This table holds calculated density of states near the Fermi level and work function for 8 films with (001) faces that contain silicon. I ran the calculations in VASP at the r2SCAN level. The structures used here were relaxed beforehand with PBEsol.

```
crystal        crystal structure                     film  DOS within 0.2 eV of the Fermi level (states/eV per atom)  work function (eV)
HfNi3Si4(001)                  –  11 Å, Hf at the surface                                                       0.35                4.31
NbWSi4(001)             I4_1/amd                   12.0 Å                                                       0.36                4.34
NiSi(001)                  P2_13                    6.7 Å                                                       0.36                4.66
IrSi(001)                   Pnma                   12.5 Å                                                       0.43                4.88
ZrSi2(001)                  Cmcm                    3.7 Å                                                       0.48                4.15
WSiGe(001)                  Cmcm                    6.9 Å                                                       0.61                4.37
TiNi2Si3(001)                  –   8 Å, Ti at the surface                                                       0.64                4.40
WMoSi4(001)             I4_1/amd                    3.9 Å                                                       1.05                4.53
```

The work function and the density of states near the Fermi level do not appear to be related in any clear way here. The density of states near the Fermi level of WMoSi4(001), 1.05 states/eV per atom, is the highest in the table, and that of HfNi3Si4(001), 0.35 states/eV per atom, is the lowest.